This entry covers 7 crystals of space group P-4m2 that contain antimony. Their volume per atom and density were calculated with PBEsol, using VASP 6.6.1. The mean atomic mass needs no calculation. The formula fixes it.

\begin{tabular}{lrrr}
\hline
crystal & mean atomic mass (u) & volume per atom (Å³) & density (g/cm³) \\
\hline
Tl2SbP3 & 104 & 24.5 & 7.054 \\
BeGeSb2 & 81 & 25.1 & 5.380 \\
GaSbAs2 & 85 & 27.3 & 5.185 \\
BeSnSb2 & 93 & 27.9 & 5.526 \\
CdSiSb2 & 96 & 30.1 & 5.300 \\
MgGeSb2 & 85 & 31.2 & 4.524 \\
MgSnSb2 & 97 & 34.4 & 4.670 \\
\hline
\end{tabular}

The volume per atom ranges from 24.5 Å³ for Tl2SbP3 to 34.4 Å³ for MgSnSb2. Sorting by density roughly sorts by volume per atom in the opposite direction. The match is not exact. BeSnSb2 and BeGeSb2 do not fit the tendency. The density is 5.526 g/cm³ for BeSnSb2 and 5.380 g/cm³ for BeGeSb2. The volume per atom is 27.9 Å³ for BeSnSb2 and 25.1 Å³ for BeGeSb2, so the volume per atom of BeSnSb2 is larger.